Below are the band gap and entropy at 298 K of 12 crystals that contain tellurium. They were calculated with PBEsol. The program was Quantum ESPRESSO 7.5.

| crystal | structure | band gap (eV) | entropy at 298 K (J/(K·mol of atoms)) |
|---|---|---|---|
| SnPbTe2 | P4/mmm | 0.00 | 52.7 |
| ZnHg3Te4 | P-43m | 0.00 | 50.1 |
| SnPbTe2 | R-3m | 0.19 | 52.3 |
| ZnCdTe2 | P-4m2 | 0.83 | 44.3 |
| ZnBeCdTe3 | P3m1 | 1.15 | 38.9 |
| ZnTe | zinc blende | 1.27 | 40.8 |
| Be2TeS | P-4m2 | 1.42 | 21.1 |
| BaSrTe2 | P4/mmm | 1.45 | 48.4 |
| KLaTe2 | R-3m | 1.48 | 46.6 |
| MgZnTe2 | P-4m2 | 1.54 | 40.1 |
| Ca4TeSe3 | Pm-3m | 1.69 | 36.9 |
| Li8Te3S | Pm-3m | 2.24 | 27.6 |

Among these crystals, the entropy at 298 K is highest for SnPbTe2 (P4/mmm) (52.7 J/(K·mol of atoms)). It is lowest for Be2TeS (21.1 J/(K·mol of atoms)). Crystals with a larger band gap mostly have a lower entropy at 298 K. Compare KLaTe2 with ZnBeCdTe3. The band gap is larger for KLaTe2 (1.48 eV against 1.15 eV). The entropy at 298 K is higher for KLaTe2 (46.6 J/(K·mol of atoms) against 38.9 J/(K·mol of atoms)). This runs against the tendency. MgZnTe2 and Be2TeS form another exception. MgZnTe2 has the larger band gap, at 1.54 eV against 1.42 eV. Yet its entropy at 298 K is higher, at 40.1 J/(K·mol of atoms) against 21.1 J/(K·mol of atoms).